The values below are calculated, not measured. They give the elastic constant C13 and shear modulus of 19 crystals of space group R-3m, from PET-OMat-S runs in UPET.

| crystal | C13 (GPa) | shear modulus (GPa) |
|---|---|---|
| ScVC2 | 130 | 153 |
| ScAl4Ga3N8 | 66 | 149 |
| Zr2Ru3N5 | 191 | 149 |
| ZrHf3N4 | 178 | 135 |
| Hf3Nb2N5 | 208 | 122 |
| Zr3TaN4 | 200 | 121 |
| TiPbN2 | 75 | 81 |
| Hf3Sn3N8 | 108 | 80 |
| Cu3Pt2 | 123 | 68 |
| Zr2Si3GeN8 | 136 | 67 |
| Al3Rh | 71 | 55 |
| Li3Ni3RuO8 | 38 | 45 |
| LiAl2HgPd4 | 85 | 28 |
| CoNiMo2Si2 | 161 | 28 |
| Ni4CuAgSn2 | 89 | 24 |
| Pb5TeSe2S2 | 36 | 23 |
| CaCN2 | 50 | 23 |
| SmLuTe2 | 56 | 22 |
| Ba2PBr | 15 | 15 |

The elastic constant C13 is highest for Hf3Nb2N5 (208 GPa) and lowest for Ba2PBr (15 GPa). In most cases, a crystal with a higher elastic constant C13 also has a higher shear modulus. This is a tendency, not a law.

Among the departures from this tendency is CoNiMo2Si2. Its elastic constant C13 of 161 GPa exceeds the 66 GPa of ScAl4Ga3N8, whereas its shear modulus (28 GPa) is lower than the 149 GPa found for ScAl4Ga3N8. Split the table in two. The 4 crystals that contain zirconium have a mean elastic constant C13 of 176 GPa. The remaining ones average 87 GPa.